We calculate the gap between filled and empty levels and maximum atomic spin moment of 6 point defects in crystals that contain calcium with HSEsol in VASP, and the table below gives the results. The crystal structures come from an earlier relaxation with r2SCAN.

| crystal | crystal structure | defect | gap between filled and empty levels (eV) | max. spin moment of an atom (μB) |
|---|---|---|---|---|
| Ca2Mg4Bi3As | P3m1 | Bi vacancy (site 3 of 3), cell of 29 atoms | 0.0 | 0.0 |
| CaMg3H8 | Immm | H vacancy (next to 1 Ca, 1 H and 2 Mg), cell of 23 atoms | 0.7 | 0.1 |
| CaSO4 | Cmcm | Ca vacancy, cell of 47 atoms | 0.1 | 0.3 |
| SrCaTi2O6 | I-42m | Ti vacancy, cell of 39 atoms | 0.3 | 0.4 |
| Ca2NbBiO6 | Amm2 | W-doped, cell of 40 atoms | 1.9 | 0.7 |
| CaCrF4 | I4/mcm | Cr vacancy, cell of 23 atoms | 2.9 | 3.7 |

Of all entries, the Cr vacancy in CaCrF4 shows the largest maximum atomic spin moment (3.7 μB) and the Bi vacancy in Ca2Mg4Bi3As the smallest maximum atomic spin moment (0.0 μB). We see gap between filled and empty levels and maximum atomic spin moment move together in most rows: a crystal with a larger gap between filled and empty levels usually has a larger maximum atomic spin moment. The H vacancy in CaMg3H8 and the Ca vacancy in CaSO4 go against this tendency. The gap between filled and empty levels of the H vacancy in CaMg3H8 is larger (0.7 eV against 0.1 eV), yet its maximum atomic spin moment is smaller (0.1 μB against 0.3 μB).